Crystals that contain oxygen: computed density and volume per atom

Listed below are the density and volume per atom of 11 crystals that contain oxygen. The values were calculated with VASP at the BEEF-vdW level.

```
crystal  structure  density (g/cm³)  volume per atom (Å³)
MgO2          Pa-3              3.2                  9.83
Al2O3         R-3c              3.9                  8.76
TiO2      P4_2/mnm              4.1                 10.76
Ca3PbO       Pm-3m              4.8                 23.66
BaO2        I4/mmm              5.3                 17.70
SnO         P4/nmm              5.7                 19.74
Cu2O         Pn-3m              5.8                 13.76
NiO      rock salt              6.5                  9.58
SnO2        rutile              6.6                 12.69
CdO      rock salt              7.7                 13.91
HfO2        rutile              9.1                 12.74
```

The highest density is found for HfO2 (9.1 g/cm³), the lowest for MgO2 (3.2 g/cm³). The density and the volume per atom of the listed crystals do not appear to be correlated in any clear way. The relation used for the density is the mean atomic mass divided by the volume per atom. A result in u/Å³ is converted to g/cm³ by a factor of 1.6605. Similar densities are obtained for SnO and Cu2O (5.7 g/cm³ against 5.8 g/cm³), whereas their volumes per atom are clearly distinct (19.74 Å³ against 13.76 Å³).